Calculated lattice parameter a, lattice parameter b and formation energy for crystals of space group Pm that contain arsenic

Calculated with WC in SIESTA, the lattice parameter a, lattice parameter b and formation energy of 9 crystals of space group Pm that contain arsenic are listed here.

```
crystal	a (Å)	b (Å)	formation energy (eV/atom)
AlBSbAs	6.86	3.8459	0.1605
In4AsP3	6.90	4.2075	-0.1855
AlGaSbAs	7.28	4.2036	-0.2265
AlGa2InAs2N2	6.12	3.6196	-0.3467
Ga4AsP3	6.42	3.8981	-0.3651
Al2Ga2As3P	6.56	3.9911	-0.4087
Al2Ga2AsP3	6.43	3.9123	-0.4582
Al4AsP3	6.43	3.9149	-0.5673
K4Na4AsPCl2	8.02	4.8711	-0.9248
```

Crystals with a larger lattice parameter b mostly have a larger lattice parameter a as well. An exception is Al4AsP3. Its lattice parameter b, 3.9149 Å, is larger than that of AlBSbAs, 3.8459 Å, but its lattice parameter a, 6.43 Å, is smaller than the 6.86 Å of AlBSbAs.